**Defect formation energy, maximum shift of a host atom and outward shift of the neighbours for point defects in crystals that contain nitrogen**

For a first look at point defects in crystals that contain nitrogen, the table shows the defect formation energy, maximum shift of a host atom and outward shift of the neighbours of 10 of them, as calculated with SevenNet-l3i5 in SevenNet.

| crystal | crystal structure | defect | defect formation energy (eV) | max. shift of a host atom (Å) | mean outward shift of neighbours (Å) |
|---|---|---|---|---|---|
| AlGaPN | P3m1 | P vacancy, cell of 35 atoms | 1.74 | 0.37 | −0.30 |
| Al2GaN3 | P3m1 | N vacancy (next to 1 Al and 3 Ga), cell of 23 atoms | 4.43 | 0.19 | −0.13 |
| Si2GeN4 | P2_1/m | Si-on-Ge antisite, cell of 42 atoms | −2.46 | 0.09 | −0.08 |
| BN | wurtzite | N-on-B antisite, cell of 36 atoms | 4.78 | 0.03 | −0.01 |
| Si3Ge3N8 | R3 | Ge vacancy, cell of 27 atoms | 7.91 | 0.14 | 0.03 |
| Sc3ZrN4 | Pm-3m | N vacancy (next to 4 Sc and 2 Zr), cell of 31 atoms | 4.10 | 0.09 | 0.07 |
| Hf3TiN4 | Pm-3m | Hf vacancy, cell of 31 atoms | 2.70 | 0.08 | 0.07 |
| Nb4CN3 | Cm | Nb vacancy (next to 3 C and 3 N), cell of 23 atoms | 4.06 | 0.26 | 0.13 |
| GaAl3N4 | Pm-3m | Al vacancy, cell of 31 atoms | 6.42 | 0.13 | 0.13 |
| In2CN | R-3m | N vacancy, cell of 27 atoms | −1.87 | 0.14 | 0.14 |

Of all the crystals in the table, the Ge vacancy in Si3Ge3N8 has the highest defect formation energy, 7.91 eV, and the Si-on-Ge antisite in Si2GeN4 has the lowest, −2.46 eV. For this set of crystals, there is no clear link between the maximum shift of a host atom and the defect formation energy. For these defect energies, the defects are neutral and the atoms are exchanged with the pure elements.